I ran PBEsol calculations in VASP for 9 films with (010) faces, and the table gives the resulting work function, density of states near the Fermi level and mean nearest-neighbour distance.

```
crystal          crystal structure                     film  work function (eV)  DOS within 0.2 eV of the Fermi level (states/eV per atom)  mean nearest-neighbour distance (Å)
CuAuTe(010)                   Cmcm                   17.7 Å                4.30                                                       0.26                                 2.56
Pt4Si2GeSn(010)                  –  12 Å, Sn at the surface                4.52                                                       0.41                                 2.43
MgGaIn(010)                      –   9 Å, Ga at the surface                3.90                                                       0.43                                 2.82
HfMoP2(010)                   Imm2                    8.6 Å                4.57                                                       0.56                                 2.46
FeSb2(010)                    Pnnm                   16.1 Å                4.69                                                       0.70                                 2.53
YNi(010)                      Pnma                    8.1 Å                3.46                                                       0.75                                 2.54
TaWMo(010)                    Fmm2                    4.5 Å                4.66                                                       1.12                                 2.60
CoNi3Si2(010)               P2_1/m                    3.7 Å                4.80                                                       1.12                                 2.31
Ni2Pd(010)                    Immm                    7.0 Å                5.03                                                       1.75                                 2.47
```

The work function ranges from 3.46 eV for YNi(010) to 5.03 eV for Ni2Pd(010). On the whole, the density of states near the Fermi level follows the work function: where the work function is larger, the density of states near the Fermi level is usually higher too. An exception is Pt4Si2GeSn(010): its work function (4.52 eV) is larger than that of YNi(010) (3.46 eV), yet its density of states near the Fermi level (0.41 states/eV per atom) is lower than that of YNi(010) (0.75 states/eV per atom).